Here are 6 strontium vacancies, each with its maximum gap near the Fermi level, defect formation energy and maximum atomic spin moment as calculated by PBEsol. The calculations were run in GPAW.

```
crystal   crystal structure                        defect  max. gap near the Fermi level (eV)  defect formation energy (eV)  max. spin moment of an atom (μB)
SrTiO3     cubic perovskite  Sr vacancy, cell of 34 atoms                               1.869                          8.78                             0.074
Sr2BBrN2               R-3m  Sr vacancy, cell of 23 atoms                               2.326                          6.61                             0.162
SrLiTiH6              F-43m  Sr vacancy, cell of 35 atoms                               1.405                          0.82                             0.277
BaSr2O3               P-3m1  Sr vacancy, cell of 23 atoms                               2.730                          7.55                             0.142
SrCaF4               P4/mmm  Sr vacancy, cell of 47 atoms                               6.868                         13.76                             0.129
SrSnO3                 Imma  Sr vacancy, cell of 29 atoms                               1.752                          9.30                             0.123
```

As a rule of thumb, the maximum atomic spin moment runs against the defect formation energy here. A crystal whose defect formation energy is higher mostly has a maximum atomic spin moment that is smaller. The tendency does not hold everywhere. Compared with the Sr vacancy in SrTiO3, the Sr vacancy in SrCaF4 has a higher defect formation energy (13.76 eV against 8.78 eV) but a larger maximum atomic spin moment (0.129 μB against 0.074 μB). The defect formation energy ranges from 0.82 eV for the Sr vacancy in SrLiTiH6 up to 13.76 eV for the Sr vacancy in SrCaF4.

All defects are treated as neutral, with energies given for atoms exchanged with the pure elements.